### Calculated lattice parameters a of crystals of space group F-43m that contain tungsten

With PBE in CP2K, the lattice parameters a were calculated for 11 crystals of space group F-43m that contain tungsten. The table collects the results. The column for mean atomic mass comes straight from the formula of each crystal, not from the calculations.

| crystal | a (Å) | mean atomic mass (u) |
|---|---|---|
| TiAlRuW | 6.25 | 89.94 |
| TiAlWMo | 6.32 | 88.66 |
| TiTaAlW | 6.40 | 109.91 |
| TaNbW2 | 6.46 | 160.38 |
| KLaMgWO6 | 7.97 | 48.21 |
| KSrNbWO6 | 8.03 | 49.95 |
| BaSrNiWO6 | 8.06 | 56.35 |
| SrNbTlWO6 | 8.09 | 66.47 |
| CsSrNbWO6 | 8.16 | 59.33 |
| ZnWO4 | 8.59 | 52.20 |
| Na4WMoO8 | 9.25 | 35.70 |

Of all entries, Na4WMoO8 has the largest lattice parameter a (9.25 Å) and TiAlRuW the smallest (6.25 Å). Crystals with a higher mean atomic mass mostly have a smaller lattice parameter a, though not every pair follows this. Against this tendency, CsSrNbWO6 has a higher mean atomic mass than KLaMgWO6 (59.33 u against 48.21 u) but a larger lattice parameter a (8.16 Å against 7.97 Å). For the crystals that contain oxygen, 7 in number, the mean lattice parameter a is 8.31 Å. The rest come to 6.36 Å.